**Change in volume per atom, distance to the site's neighbours and substitution energy of bismuth-doped crystals from calculation**

The following table gives change in volume per atom, distance to the site's neighbours and substitution energy for 10 bismuth-doped crystals. The values were obtained with PBE, as implemented in VASP 6.6.1.

```
crystal     crystal structure                                                                 defect  change in volume (%)  mean distance to neighbours (Å)  substitution energy (eV)
SrLi2HfGe2              P-62m                                             Bi-doped, cell of 36 atoms                 1.281                             2.80                    -0.214
MgTe                   Cmc2_1  Bi-doped, +1.5% biaxial strain in the (10-10) plane, cell of 32 atoms                -0.230                             2.91                     2.600
SrSnN2                 P4/nmm                                             Bi-doped, cell of 32 atoms                 1.960                             2.28                     2.046
ZrHfO4                  P-4m2                                             Bi-doped, cell of 24 atoms                 3.113                             2.22                     8.053
CdSnP2                    R3m                                             Bi-doped, cell of 28 atoms                 1.230                             2.79                     0.809
Si3GeO8                  Cmmm                                             Bi-doped, cell of 24 atoms                23.333                             2.31                     7.192
LaSbTe                 P4/nmm                                             Bi-doped, cell of 24 atoms                 0.610                             3.34                     0.183
AlGa2As3                 P3m1                                             Bi-doped, cell of 24 atoms                 2.950                             2.67                     1.211
LiInMo3O8                P3m1                                             Bi-doped, cell of 26 atoms                 6.231                             2.26                     5.428
SiGe2Sn3N8               Imm2                                             Bi-doped, cell of 28 atoms                 4.596                             2.31                     2.936
```

Of the crystals listed, Bi-doped ZrHfO4 has the highest substitution energy (8.053 eV) and Bi-doped SrLi2HfGe2 the lowest (-0.214 eV). The distance to the site's neighbours and the substitution energy tend to run in opposite directions: a larger distance to the site's neighbours usually comes with a lower substitution energy. Bi-doped MgTe does not follow this tendency: its distance to the site's neighbours is larger than that of Bi-doped CdSnP2 (2.91 Å compared with 2.79 Å), yet its substitution energy is higher (2.600 eV compared with 0.809 eV). A similar distance to the site's neighbours does not imply a similar substitution energy: Bi-doped SrSnN2 and Bi-doped Si3GeO8 have 2.28 Å and 2.31 Å in the first, but 2.046 eV and 7.192 eV in the second.